This table covers 6 films that contain aluminium. For each it gives ionisation energy, electron affinity and minimum direct gap, as calculated with PBEsol using GPAW. All calculations start from structures relaxed with PBE.

| crystal | crystal structure | film | ionisation energy (eV) | electron affinity (eV) | minimum direct gap (eV) |
|---|---|---|---|---|---|
| Al2O3(0001) | R-3c | 6.6 Å | 7.00 | 2.07 | 4.9 |
| AlN(10-10) | wurtzite | 10.9 Å | 5.70 | 3.08 | 2.7 |
| GaAlN2(11-20) | P3m1 | 6.3 Å | 5.91 | 3.72 | 2.2 |
| AlBN2(010) | Cm | 4.0 Å | 4.81 | 3.70 | 1.1 |
| AlInSbAs(11-20) | R3m | 8.8 Å | 4.99 | 4.09 | 0.9 |
| AlGaAsN(11-20) | P3m1 | 7.2 Å | 5.07 | 4.61 | 0.5 |

A larger minimum direct gap goes with a smaller electron affinity in most cases here. This does not hold for GaAlN2(11-20) and AlBN2(010). GaAlN2(11-20) has the larger minimum direct gap of the two, 2.2 eV against 1.1 eV. Its electron affinity of 3.72 eV is larger than the 3.70 eV of AlBN2(010).